Calculated band gap and electron affinity of films that contain gallium

The table below lists band gap and electron affinity for 14 films that contain gallium. All values were calculated with PW91 in SIESTA 5.4.2. Structural relaxation was done separately, with PBE.

| crystal | crystal structure | film | band gap (eV) | electron affinity (eV) |
|---|---|---|---|---|
| GaTlTeSe(100) | P4/mbm | 4.2 Å | 1.0 | 4.4 |
| Ga3SbP2(110) | – | 12 Å, Sb at the surface | 0.3 | 3.7 |
| AlGa2SbP2(11-20) | P3m1 | 8.1 Å | 1.0 | 3.9 |
| Al3GaInAs5(11-20) | R3m | 4.1 Å | 1.9 | 3.5 |
| Li3Al2GaO6(10-10) | P31m | 4.6 Å | 2.2 | 3.9 |
| GaSb(110) | zinc blende | 4.4 Å | 1.0 | 3.7 |
| Ga2O3(100) | C2/m | 18.2 Å | 1.9 | 5.2 |
| GaInN2(11-20) | R3m | 8.5 Å | 0.6 | 4.5 |
| Sc2GaN3(10-10) | P-3m1 | 8.2 Å | 0.8 | 3.2 |
| Ga2InN3(100) | Cmc2_1 | 15.0 Å | 1.1 | 4.9 |
| GaInP2(11-20) | R3m | 4.1 Å | 2.0 | 3.5 |
| GaCuS2(100) | Pmn2_1 | 7.5 Å | 1.4 | 4.0 |
| GaP(110) | – | 12 Å, P at the surface | 1.2 | 4.0 |
| AlGa2As3(010) | Imm2 | 12.2 Å | 1.0 | 4.0 |

The band gap ranges from 0.3 eV for Ga3SbP2(110) to 2.2 eV for Li3Al2GaO6(10-10). No clear trend links the band gap to the electron affinity within this table. The mean band gap comes to 0.8 eV across the 3 crystals that contain antimony, and to 1.4 eV across the others.